The table holds 18 crystals of four elements. It lists their effective electron mass, band gap and effective hole mass. GPAW 26.7.0 was used to compute these with LDA. The structures used here come from a relaxation with HSE06. Unlike the other values, the mean atomic mass is not computed. It comes from the formula alone.

| crystal | mean atomic mass (u) | electron mass (mₑ) | band gap (eV) | hole mass (mₑ) |
|---|---|---|---|---|
| Li8GeSnO8 (Amm2) | 21 | 0.589 | 3.3 | 1.53 |
| Li8SnPbO8 (Amm2) | 28 | 0.542 | 2.0 | 1.44 |
| Al3GaAs2P2 (P-1) | 45 | 0.252 | 0.4 | 0.34 |
| Al5Ga3As4P4 (Cm) | 48 | 0.221 | 0.4 | 0.29 |
| ZnGaCuS3 (Cm) | 49 | 0.118 | 0.4 | 0.36 |
| Mg5HgSe2S4 (P3m1) | 51 | 0.198 | 1.2 | 0.45 |
| AlGa3As2P2 (P-1) | 56 | 0.204 | 0.4 | 0.20 |
| Al3GaIn6P10 (C2) | 57 | 0.093 | 1.0 | 0.20 |
| AlGa2As2P (Imm2) | 58 | 0.075 | 1.2 | 0.17 |
| BeAg2SnS4 (I-4) | 59 | 0.149 | 0.9 | 0.44 |
| AlGaIn3P5 (C222_1) | 60 | 0.081 | 0.9 | 0.18 |
| Cu2HgSiS4 (I-42m) | 61 | 0.122 | 0.4 | 0.35 |
| AlGa3In6P10 (C2) | 62 | 0.070 | 0.8 | 0.16 |
| RbGaSbH (P3m1) | 69 | 0.045 | 0.5 | 0.08 |
| CaAu2SiS4 (I222) | 74 | 0.399 | 1.5 | 0.59 |
| SrAu2SiS4 (I222) | 80 | 0.315 | 1.2 | 0.58 |
| ZnAlSbTe (R3m) | 85 | 0.085 | 1.0 | 0.17 |
| Au2SiPbS4 (I222) | 95 | 0.539 | 1.5 | 0.74 |

The effective electron mass mostly grows with the effective hole mass. A few crystals may break this pattern. An exception: ZnGaCuS3 has an effective hole mass of 0.36 mₑ, above the 0.20 mₑ of AlGa3As2P2. Its effective electron mass, 0.118 mₑ, is smaller than the 0.204 mₑ of AlGa3As2P2. Another exception follows from Mg5HgSe2S4 and Al3GaAs2P2. For Mg5HgSe2S4, the effective hole mass is 0.45 mₑ. For Al3GaAs2P2, it is 0.34 mₑ. So Mg5HgSe2S4 has the larger effective hole mass. The effective electron mass of Mg5HgSe2S4, however, is smaller: 0.198 mₑ against 0.252 mₑ. 3 crystals contain tin. Their mean effective electron mass is 0.427 mₑ. The mean for the others is 0.188 mₑ. Of all crystals here, Li8GeSnO8 has the largest effective electron mass. Its value is 0.589 mₑ. The smallest effective electron mass is that of RbGaSbH, at 0.045 mₑ.